Results for single layers: electron affinity, minimum direct gap and effective hole mass

This table holds the electron affinity, minimum direct gap and effective hole mass of 14 single layers. All values were computed in VASP at the rev-vdW-DF2 level.

```
crystal     electron affinity (eV)  minimum direct gap (eV)  hole mass (mₑ)
ScHO2                         1.59                     3.76             0.8
TlF                           2.32                     3.61             1.1
W2Se3S                        3.80                     1.64             0.4
W2SeS3                        3.90                     1.79             0.4
SiP                           4.09                     1.96             0.4
PdSeO3                        4.33                     1.25             2.0
MoS2                          4.39                     1.75             0.6
Pt2SnSe4S2                    4.52                     1.71             0.9
As3H5O10                      4.65                     3.30             4.0
InSe                          4.69                     1.57             3.8
Sc2Ge2S5                      5.18                     1.06             1.2
ZrHf2Se6                      5.22                     0.57             0.2
ZrHfSe4                       5.25                     0.47             0.2
Hf2SnS6                       5.66                     1.60             0.4
```

Crystals with a larger electron affinity mostly have a smaller minimum direct gap, though not in every case. One case against the tendency: As3H5O10 has an electron affinity of 4.65 eV and W2Se3S one of 3.80 eV, but the minimum direct gap of As3H5O10 (3.30 eV) is larger than that of W2Se3S (1.64 eV).

The same holds for Hf2SnS6 against Sc2Ge2S5. With 5.66 eV, the electron affinity of Hf2SnS6 is larger than that of Sc2Ge2S5 (5.18 eV), and still the minimum direct gap of Hf2SnS6, 1.60 eV, is larger than that of Sc2Ge2S5, 1.06 eV. Split by whether they contain hafnium, the crystals give mean minimum direct gaps of 0.88 eV (the 3 that do) and 2.13 eV (the rest). For As3H5O10 the electron affinity is 4.65 eV and the minimum direct gap 3.30 eV. For InSe the electron affinity is about the same, 4.69 eV, but the minimum direct gap is 1.57 eV.